Calculated values of minimum direct gaps are tabulated for 13 crystals of four elements. The method is LDA and the program GPAW 26.7.0. Structural relaxation had been carried out beforehand with PBEsol. The mean atomic mass needs no calculation beyond the formula itself.

```
crystal,structure,minimum direct gap (eV),mean atomic mass (u)
KCNO,R3m,4.42,20.28
Cs2YAgCl6,Fm-3m,3.96,67.53
Cs2CdTe2O6,R-3m,3.67,66.31
Ba2ZrTiO6,Amm2,3.03,50.97
Ba2SrTi3O9,Pm,2.35,43.32
Sr2TaBiO6,R-3,2.28,66.12
ZrTiGe2O6,Pmm2,2.06,38.03
Li3AgH8N4,I-4,2.06,12.05
BaSr2Ti3O9,P-3m1,2.03,40.01
Be3Cd3SeS5,P3m1,1.47,50.29
Na3LiZn2S4,Imm2,1.45,33.49
MgGaInTe4,I-4,1.11,102.75
ScAl3In2N6,P3m1,0.79,36.63
```

Of all the entries, KCNO has the largest minimum direct gap, at 4.42 eV. The smallest is that of ScAl3In2N6, at 0.79 eV. The mean atomic mass does not follow the minimum direct gap in any evident way in these data. Averaged over the 7 crystals that contain oxygen, the minimum direct gap is 2.83 eV, against 1.81 eV for the rest.